### Crystals of space group P6_3mc that contain arsenic: minimum direct gap and lattice parameter c

We calculate the minimum direct gap and lattice parameter c of 6 crystals of space group P6_3mc that contain arsenic with LDA, using CP2K, and collect the values in the table below. Whether every crystal in this list can be made remains open, since calculations like these do not address it. Some are known only on paper.

| crystal | minimum direct gap (eV) | c (Å) |
|---|---|---|
| RbSnAs | 0.436 | 12.93 |
| CaInAsO | 0.769 | 11.78 |
| CaGaAsO | 1.681 | 11.27 |
| KSnAs | 0.480 | 12.37 |
| CaAlAsO | 2.504 | 11.07 |
| CsSnAs | 0.469 | 13.40 |

- CaAlAsO has the largest minimum direct gap in the table, 2.504 eV, and RbSnAs has the smallest, 0.436 eV.
- On the whole, the lattice parameter c falls as the minimum direct gap rises, with some exceptions.
- CsSnAs and RbSnAs go against this tendency: CsSnAs has the larger minimum direct gap (0.469 eV against 0.436 eV), yet its lattice parameter c is larger (13.40 Å against 12.93 Å).
- The series KSnAs 0.480 eV, RbSnAs 0.436 eV, CsSnAs 0.469 eV differs only in one element, taken from successive rows of one group, and the minimum direct gap does not follow a single direction.
- Of the crystals in the table, 3 contain calcium. Their mean minimum direct gap is 1.651 eV, that of the others 0.462 eV.